For 10 crystals of two elements, the formation energy, mean nearest-neighbour distance, density of states near the Fermi level and density were calculated with PW91 using SIESTA, and the results are given below.

```
crystal    structure  formation energy (eV/atom)  mean nearest-neighbour distance (Å)  DOS within 0.2 eV of the Fermi level (states/eV per atom)  density (g/cm³)
Cd2Au3          C2/m                      -0.161                                2.934                                                       0.27             14.2
Mg5Au            R32                      -0.208                                3.037                                                       0.31              4.3
OsO2          rutile                      -0.998                                1.968                                                       0.49             11.3
PdSi       rock salt                      -0.084                                2.538                                                       0.52              6.8
YPt             Pnma                      -1.300                                2.885                                                       0.59             10.6
Ni3C            R-3c                       0.031                                1.887                                                       0.67              7.9
Cr7W            P2/m                       0.114                                2.457                                                       0.73              9.3
Fe2Ni      CdI2 type                       0.027                                2.516                                                       0.96              8.2
MgW2     cubic Laves                       0.500                                2.845                                                       1.02             11.8
AuPd3     Cu3Au type                      -0.036                                2.827                                                       1.26             13.4
```

Most crystals with a higher density of states near the Fermi level also show a higher formation energy, although the pattern is not strict. Compare YPt and Cd2Au3: the density of states near the Fermi level is 0.59 states/eV per atom for YPt and 0.27 states/eV per atom for Cd2Au3, yet the formation energy of YPt, -1.300 eV/atom, is lower than that of Cd2Au3, -0.161 eV/atom. The density of states near the Fermi level ranges from 0.27 states/eV per atom for Cd2Au3 to 1.26 states/eV per atom for AuPd3.